Results for crystals of space group Cmmm that contain platinum: minimum optical phonon frequency and lattice parameter c

We calculate the minimum optical phonon frequency and lattice parameter c of 7 crystals of space group Cmmm that contain platinum with SevenNet-l3i5, using SevenNet, and collect the results in the table below.

```
crystal     min. optical phonon at Γ (cm⁻¹)   c (Å)
PtRuO4                               123.88  3.1948
AlCu2Pt                               84.84  2.8419
Cu5AgPt2                              68.20  3.8378
Co3PtSi8                              60.83  3.7816
Mn3Zn4Pt                              57.88  3.8991
PtMoSe4                              -52.76  3.9432
Fe4Co2NiPt                          -154.65  2.6178
```

Among the crystals, PtRuO4 reaches the highest minimum optical phonon frequency with 123.88 cm⁻¹, while Fe4Co2NiPt shows the lowest minimum optical phonon frequency with -154.65 cm⁻¹. We find no clear connection between the lattice parameter c and the minimum optical phonon frequency here.

We list imaginary phonon frequencies as negative numbers. Any negative entry therefore means that the structure is unstable in the given form.